Using PBE in the unnamed plane-wave code, we calculated the elastic constant C11, elastic constant C44 and longitudinal speed of sound of 7 crystals of space group Pm-3n, and the results are collected in the table below.

```json
[
  {"crystal": "Hf3Ge", "C11 (GPa)": 222.4, "C44 (GPa)": 28.32, "longitudinal speed of sound (km/s)": 3.704},
  {"crystal": "Nb3Bi", "C11 (GPa)": 281.6, "C44 (GPa)": 51.92, "longitudinal speed of sound (km/s)": 4.849},
  {"crystal": "Nb3Sb", "C11 (GPa)": 312.6, "C44 (GPa)": 70.01, "longitudinal speed of sound (km/s)": 5.612},
  {"crystal": "Nb3Si", "C11 (GPa)": 317.6, "C44 (GPa)": 69.96, "longitudinal speed of sound (km/s)": 6.168},
  {"crystal": "Mo3Ge", "C11 (GPa)": 431.1, "C44 (GPa)": 103.31, "longitudinal speed of sound (km/s)": 6.338},
  {"crystal": "Mo3Si", "C11 (GPa)": 465.4, "C44 (GPa)": 111.84, "longitudinal speed of sound (km/s)": 6.894},
  {"crystal": "Cr3Si", "C11 (GPa)": 481.3, "C44 (GPa)": 143.69, "longitudinal speed of sound (km/s)": 8.264}
]
```

Cr3Si has the highest elastic constant C11 in the table, 481.3 GPa, and Hf3Ge the lowest elastic constant C11, 222.4 GPa. Rank these crystals by elastic constant C11 and you get precisely their ranking by longitudinal speed of sound, without a single exception. Among the 3 crystals that contain silicon, the mean elastic constant C11 comes to 421.4 GPa, whereas the other crystals average 311.9 GPa.